Table: effective hole mass, effective electron mass and band gap of sheets that contain oxygen

Calculated effective hole mass, effective electron mass and band gap for 8 sheets that contain oxygen are tabulated here. Method: PBE, program: unnamed code.

| crystal | hole mass (mₑ) | electron mass (mₑ) | band gap (eV) |
|---|---|---|---|
| Ge5SnO6 | 1.876 | 0.893 | 2.7 |
| SnPb5O6 | 6.615 | 0.492 | 2.2 |
| Sr5SnO6 | 2.485 | 1.410 | 0.7 |
| PbSO3 | 4.488 | 0.901 | 3.5 |
| PbSeO3 | 2.593 | 0.945 | 3.6 |
| ZnGe2O3 | 3.299 | 0.857 | 2.0 |
| TaVMoO8 | 5.087 | 1.194 | 1.5 |
| Cd5SnO6 | 3.736 | 0.654 | 0.8 |

This table shows no consistent relation between the effective electron mass and the band gap. The band gap spans 0.7 eV (Sr5SnO6) to 3.6 eV (PbSeO3). Averaged over the 3 crystals that contain lead, the band gap is 3.1 eV, against 1.5 eV for the remaining ones.